**Calculated values: surface energy, work function and mean nearest-neighbour distance of films that contain titanium**

This table covers 13 films that contain titanium. Their surface energy, work function and mean nearest-neighbour distance were obtained from calculations with PBEsol in GPAW 26.7.0.

<table>
<tr><th>crystal</th><th>crystal structure</th><th>film</th><th>surface energy (J/m²)</th><th>work function (eV)</th><th>mean nearest-neighbour distance (Å)</th></tr>
<tr><td>Ti3N2(0001)</td><td>R-3c</td><td>9.5 Å</td><td>3.2</td><td>4.66</td><td>2.00</td></tr>
<tr><td>HfTiC(11-20)</td><td>R3m</td><td>4.7 Å</td><td>3.0</td><td>3.35</td><td>2.08</td></tr>
<tr><td>HfTiNb2C4(010)</td><td>C2/m</td><td>6.3 Å</td><td>3.6</td><td>3.88</td><td>2.09</td></tr>
<tr><td>TiTaC2(11-20)</td><td>R-3m</td><td>4.6 Å</td><td>4.0</td><td>4.05</td><td>2.13</td></tr>
<tr><td>HfTiS4(010)</td><td>Cmmm</td><td>12.6 Å</td><td>0.4</td><td>6.11</td><td>2.39</td></tr>
<tr><td>TiPtSi(010)</td><td>Pnma</td><td>5.7 Å</td><td>2.5</td><td>4.67</td><td>2.44</td></tr>
<tr><td>Ti2CuRu(110)</td><td>P4/mmm</td><td>4.3 Å</td><td>2.1</td><td>4.27</td><td>2.48</td></tr>
<tr><td>TiIrSi2(010)</td><td>P2_1/m</td><td>4.0 Å</td><td>1.7</td><td>4.93</td><td>2.49</td></tr>
<tr><td>HfTiSi2(010)</td><td>Pmc2_1</td><td>10.2 Å</td><td>2.6</td><td>3.99</td><td>2.50</td></tr>
<tr><td>ZrTiSi2(010)</td><td>Pmc2_1</td><td>15.4 Å</td><td>2.5</td><td>3.80</td><td>2.51</td></tr>
<tr><td>TiGe2(001)</td><td>Fddd</td><td>4.4 Å</td><td>1.6</td><td>3.88</td><td>2.58</td></tr>
<tr><td>TiSi(010)</td><td>Cmmm</td><td>10.3 Å</td><td>1.4</td><td>3.71</td><td>2.63</td></tr>
<tr><td>Ti2Sn(11-20)</td><td>P6_3/mmc</td><td>9.4 Å</td><td>1.5</td><td>4.35</td><td>2.76</td></tr>
</table>

A higher surface energy tends to go with a smaller mean nearest-neighbour distance, although not in every case. Take ZrTiSi2(010) and HfTiS4(010). The surface energy of ZrTiSi2(010) is higher, 2.5 J/m² against 0.4 J/m², but its mean nearest-neighbour distance, 2.51 Å, is larger than that of HfTiS4(010), 2.39 Å. Among the crystals listed, Ti2Sn(11-20) has the largest mean nearest-neighbour distance, at 2.76 Å, and Ti3N2(0001) the smallest mean nearest-neighbour distance, at 2.00 Å.